# Films that contain cadmium: ionisation energy, electron affinity and minimum direct gap

Below are 6 films that contain cadmium with their ionisation energy, electron affinity and minimum direct gap. All values come from r2SCAN+rVV10 calculations run in the unnamed plane-wave code. The crystal structures were relaxed beforehand with r2SCAN.

| crystal | crystal structure | film | ionisation energy (eV) | electron affinity (eV) | minimum direct gap (eV) |
|---|---|---|---|---|---|
| CdPbAsP(010) | Cc | 12.9 Å | 5.1 | 4.741 | 0.393 |
| Cd2Hg3Te3Se2(010) | Cm | 9.2 Å | 5.5 | 4.300 | 1.156 |
| CdHg2Te2Se(11-20) | P3m1 | 6.9 Å | 5.3 | 4.083 | 1.242 |
| Zn2CdHg3Se3S3(10-10) | P31m | 12.4 Å | 5.9 | 4.645 | 1.297 |
| Zn2Cd2HgS5(11-20) | R3m | 8.0 Å | 6.3 | 4.272 | 1.982 |
| CdHClO(11-20) | P6_3mc | 9.1 Å | 7.3 | 3.836 | 3.480 |

The minimum direct gap mostly follows the ionisation energy. A crystal whose ionisation energy is higher usually also has a larger minimum direct gap. Cd2Hg3Te3Se2(010) and CdHg2Te2Se(11-20) break the pattern. Cd2Hg3Te3Se2(010) has the higher ionisation energy, 5.5 eV to 5.3 eV, but its minimum direct gap is smaller, 1.156 eV to 1.242 eV. Of all entries, CdHClO(11-20) reaches the largest minimum direct gap with 3.480 eV, while CdPbAsP(010) stays at 0.393 eV, the smallest value listed.